## Films with (11-20) faces: calculated ionisation energy, minimum direct gap and electron affinity

Calculations with r2SCAN, run in VASP 6.6.1, gave the ionisation energy, minimum direct gap and electron affinity of 11 films with (11-20) faces, which are listed in the table. The calculations started from crystal structures that had been relaxed with PBEsol.

| crystal | crystal structure | film | ionisation energy (eV) | minimum direct gap (eV) | electron affinity (eV) |
|---|---|---|---|---|---|
| AlInAsP(11-20) | R3m | 6.1 Å | 5.5 | 0.8 | 4.80 |
| SiC3(11-20) | R3m | 5.6 Å | 5.2 | 0.5 | 4.67 |
| AlH3(11-20) | R-3c | 11.0 Å | 6.9 | 3.1 | 4.28 |
| SnGeSiC(11-20) | P3m1 | 7.4 Å | 4.7 | 0.5 | 4.26 |
| GaInAsP(11-20) | R3m | 8.1 Å | 5.3 | 1.7 | 3.87 |
| Ga3AsP2(11-20) | P3m1 | 3.9 Å | 5.7 | 2.3 | 3.67 |
| Ga2In3As2P3(11-20) | R3m | 4.1 Å | 5.6 | 2.2 | 3.59 |
| GeSn(11-20) | wurtzite | 8.6 Å, H-capped | 4.8 | 1.5 | 3.38 |
| Ge(11-20) | P6_3/mmc | 12.0 Å, H-capped | 4.5 | 1.3 | 3.37 |
| SrZn2SbAs(11-20) | P3m1 | 4.3 Å | 4.4 | 1.8 | 2.67 |
| La2ScAlO6(11-20) | R-3 | 11.1 Å | 6.2 | 4.4 | 1.92 |

- A mean minimum direct gap of 2.8 eV was found for the 3 crystals that contain aluminium, and one of 1.5 eV for all others.
- The minimum direct gap and the ionisation energy mostly rose together: crystals with a larger minimum direct gap generally showed a higher ionisation energy.
- Comparing SrZn2SbAs(11-20) with AlInAsP(11-20) went against the tendency: the minimum direct gap of SrZn2SbAs(11-20) was larger (1.8 eV against 0.8 eV), yet its ionisation energy was lower (4.4 eV against 5.5 eV).